# Crystals that contain calcium: longitudinal speed of sound and electronic permittivity

Listed below are the longitudinal speed of sound and electronic permittivity of 20 crystals that contain calcium. All values were obtained from calculations with PBE in VASP.

| crystal | longitudinal speed of sound (km/s) | electronic relative permittivity |
|---|---|---|
| CaLu2S4 (spinel) | 4.162 | 5.0 |
| CaCdSn2O6 (R3) | 5.677 | 4.4 |
| BaCaHf2O6 (P4/mmm) | 6.222 | 4.5 |
| Ba3CaBr8 (Pm-3m) | 2.914 | 3.3 |
| Ca2WSeO8 (I-4) | 4.956 | 3.6 |
| CaSnO3 (cubic perovskite) | 7.100 | 4.3 |
| BaCaTi2O6 (P4mm) | 4.995 | 5.5 |
| Ca2SiCO6 (R32) | 6.406 | 2.9 |
| BaCaZr2O6 (Pmm2) | 6.363 | 4.6 |
| CaCdSeS (Pmm2) | 3.841 | 5.0 |
| CaLiInF6 (P-31c) | 4.959 | 2.2 |
| CaCdAsBr (Pmm2) | 2.659 | 5.7 |
| Cs2Ca2BrCl5 (I4/mmm) | 3.690 | 2.8 |
| SrCa2F6 (I4/mmm) | 5.865 | 2.2 |
| Ca3PI3 (Pm-3m) | 3.945 | 5.8 |
| Ca4SO3 (Pm-3m) | 7.384 | 4.3 |
| CaHfO3 (cubic perovskite) | 6.742 | 4.4 |
| Ca4S3O (Pm-3m) | 6.761 | 4.9 |
| CaMg2Sb2 (P-3m1) | 4.413 | 10.7 |
| Ca2ScTaO6 (Pmm2) | 5.872 | 4.4 |

In this set of crystals, the longitudinal speed of sound shows no clear dependence on the electronic permittivity. The 3 crystals that contain bromine have a mean longitudinal speed of sound of 3.088 km/s, the others one of 5.627 km/s. Ca4SO3 is found to have the highest longitudinal speed of sound in the table (7.384 km/s), while CaCdAsBr has the lowest (2.659 km/s).